### Calculated change in volume per atom and maximum gap near the Fermi level for point defects in crystals that contain rubidium

For 15 point defects in crystals that contain rubidium I computed the change in volume per atom and maximum gap near the Fermi level with PBE in VASP, and the results are collected in the table below.

```
crystal	crystal structure	defect	change in volume (%)	max. gap near the Fermi level (eV)
Rb2PtS2	Immm	14.3% Au	1.00	0.60
RbKPt4Se6	R3m	Pd-doped, cell of 24 atoms	-0.06	0.64
Rb2K2Br2O	Imm2	10% Ba	2.45	0.72
Rb2GeS3	C2/m	5.56% N	-1.85	1.18
RbAu3Se2	P-3m1	Sb-doped, cell of 36 atoms	-0.39	1.38
Rb2Sn2O3	R-3m	Na-doped, cell of 28 atoms	-0.32	1.56
Rb3AuO2	R-3c	Ag-doped, cell of 24 atoms	-0.07	1.83
RbNaH2	P4/mmm	Sr-doped, cell of 32 atoms	-2.78	1.97
RbLuSe2	R-3m	K-doped, cell of 28 atoms	-0.67	2.04
RbLaO2	R-3m	P-doped, cell of 28 atoms	4.63	2.11
Rb2KCrF6	Fm-3m	In-doped, cell of 40 atoms	3.17	2.39
Rb3BrCl2	P-6m2	Se-doped, cell of 24 atoms	0.26	3.02
RbLuO2	R-3m	25% Hf	-0.93	3.39
RbKCl2	P4/mmm	12.5% Sr	2.42	4.44
RbCl	R-3m	6.25% Ba, +1% biaxial strain in the (111) plane	2.28	4.54
```

Sorting by change in volume per atom tells little about the maximum gap near the Fermi level here, as the two do not appear to be related. The maximum gap near the Fermi level spans from 0.60 eV for Rb2PtS2 with 14.3% Au up to 4.54 eV for RbCl with 6.25% Ba.